The values below were calculated, not measured. They cover mean nearest-neighbour distance and net spin moment per atom for 14 single layers and were obtained with rev-vdW-DF2 in VASP.

| crystal | mean nearest-neighbour distance (Å) | net moment per atom (μB) |
|---|---|---|
| MnOF | 1.90 | 1.333 |
| VCrCl2O2 | 2.09 | 0.833 |
| Cr3InCl4O4 | 2.12 | 0.750 |
| FePS3 | 2.13 | 0.752 |
| VAgP2Se6 | 2.32 | 0.200 |
| Fe2PCl | 2.33 | 1.131 |
| MnNiSe2 | 2.36 | 0.799 |
| TiCrS4 | 2.36 | 0.348 |
| CrSbS3 | 2.41 | 0.600 |
| CdCoCl4 | 2.48 | 0.500 |
| Fe2AsI | 2.50 | 1.218 |
| MnCl2 | 2.53 | 1.667 |
| TiMnSe3 | 2.54 | 0.948 |
| CrSiTe3 | 2.54 | 0.600 |

The largest net spin moment per atom was found for MnCl2, at 1.667 μB. The smallest net spin moment per atom was that of VAgP2Se6, at 0.200 μB. Sorting by net spin moment per atom gave no clear order in mean nearest-neighbour distance. Crystals that contain manganese, 4 in all, averaged 1.187 μB in net spin moment per atom, against 0.693 μB for the remaining ones.